Minimum direct gap, volume per atom, effective hole mass and density, computed for crystals of space group R3m

The following table gives minimum direct gap, volume per atom, effective hole mass and density for 12 crystals of space group R3m, as calculated by the unnamed code at the r2SCAN+rVV10 level. Not all of these crystals are necessarily makeable. The calculations do not address this, and some crystals exist only on paper.

| crystal | minimum direct gap (eV) | volume per atom (Å³) | hole mass (mₑ) | density (g/cm³) |
|---|---|---|---|---|
| MgCd4Te5 | 1.403 | 34.36 | 0.27 | 5.37 |
| SnPbAs2 | 0.681 | 33.49 | 0.39 | 5.90 |
| Hg2Pb2SeS3 | 1.036 | 30.64 | 0.63 | 6.71 |
| Sc2TeSe2 | 1.364 | 25.78 | 0.48 | 4.84 |
| TaSbC2 | 1.838 | 18.75 | 0.62 | 7.23 |
| Be4CdSe2S3 | 2.544 | 17.33 | 0.69 | 3.86 |
| Y2ScGaN4 | 1.759 | 12.40 | 0.60 | 5.84 |
| Lu3GaInN5 | 2.014 | 12.29 | 0.66 | 10.53 |
| VGa3O7 | 3.737 | 11.77 | 1.98 | 4.77 |
| ZrSi6C7 | 1.229 | 11.09 | 0.90 | 3.68 |
| Sc3AlGaN5 | 1.927 | 10.29 | 0.67 | 4.87 |
| BN | 5.322 | 8.80 | 0.93 | 2.34 |

Crystals with a larger effective hole mass tend to have a smaller volume per atom. One exception: effective hole mass is 0.63 mₑ for Hg2Pb2SeS3 and 0.60 mₑ for Y2ScGaN4, while volume per atom is 30.64 Å³ for Hg2Pb2SeS3 and 12.40 Å³ for Y2ScGaN4, so the volume per atom of Hg2Pb2SeS3 is larger despite its larger effective hole mass. A further exception is Be4CdSe2S3, which has the larger effective hole mass (0.69 mₑ against 0.66 mₑ for Lu3GaInN5), yet its volume per atom is larger than that of Lu3GaInN5 (17.33 Å³ against 12.29 Å³). Effective hole mass: maximum 1.98 mₑ for VGa3O7, minimum 0.27 mₑ for MgCd4Te5. Effective hole mass is almost equal for Hg2Pb2SeS3 (0.63 mₑ) and TaSbC2 (0.62 mₑ), whereas volume per atom is 30.64 Å³ and 18.75 Å³ respectively.